This table summarizes mean nearest-neighbour distance and Debye temperature of 10 crystals of two elements, as computed at the PBEsol level with GPAW.

| crystal | mean nearest-neighbour distance (Å) | elastic Debye temperature (K) |
|---|---|---|
| MgS (rock salt) | 2.590 | 576 |
| FeCo (CsCl type) | 2.434 | 515 |
| NiS (rock salt) | 2.328 | 432 |
| Si3Sn (P-4m2) | 2.434 | 416 |
| TaS (I4_1md) | 2.486 | 401 |
| NiPt (P4/mmm) | 2.597 | 359 |
| GaAs (Pa-3) | 2.440 | 325 |
| MnPt (R-3m) | 2.668 | 278 |
| HfCd2 (cubic Laves) | 2.929 | 263 |
| MgTe (zinc blende) | 2.787 | 182 |

Among all entries, MgS has the highest Debye temperature at 576 K, while MgTe has the lowest at 182 K. In general, mean nearest-neighbour distance falls as Debye temperature rises in this set. For MgS and Si3Sn, the trend is reversed: 576 K against 416 K in Debye temperature, but 2.590 Å against 2.434 Å in mean nearest-neighbour distance, so the mean nearest-neighbour distance of MgS is larger. A mean Debye temperature of 470 K is found for the 3 crystals that contain sulfur. The remaining crystals average 334 K.